Crystals of space group Pmm2 and their calculated density of states near the Fermi level, volume per atom and density

This brief covers 10 crystals of space group Pmm2. Their density of states near the Fermi level, volume per atom and density, as listed in the table, were calculated with PBE in GPAW. The mean atomic mass is not a calculated result but follows directly from the chemical formula.

```
crystal,DOS within 0.2 eV of the Fermi level (states/eV per atom),mean atomic mass (u),volume per atom (Å³),density (g/cm³)
Ga3Au3Bi2,0.4,152,25.0,10.1
Ga3Au3Sb2,0.4,130,23.6,9.2
Ag3Pd3Sn2,0.4,110,17.7,10.3
CuAg5Sn2,0.3,105,18.6,9.4
Ag2Hg2BrCl3,0.1,100,27.3,6.1
Ta2Nb2TeC2S,0.4,91,14.9,10.2
NbWCN,0.1,76,10.7,11.7
RbLaAl2Ge2,0.5,71,26.7,4.4
TaCrN2,0.5,65,9.6,11.2
Ti2Mo2CN3,0.6,43,10.0,7.1
```

In general, the volume per atom is smaller where the density is higher, although the trend is not strict. The tendency does not hold for Ga3Au3Bi2 compared with Ti2Mo2CN3. Although the density of Ga3Au3Bi2 is higher, 10.1 g/cm³ as opposed to 7.1 g/cm³, its volume per atom of 25.0 Å³ is larger than the 10.0 Å³ of Ti2Mo2CN3. The higher density of Ga3Au3Bi2 relative to Ti2Mo2CN3 arises despite its larger volume per atom. The explanation lies wholly in the mean atomic mass, which is 152 u for Ga3Au3Bi2 and 43 u for Ti2Mo2CN3.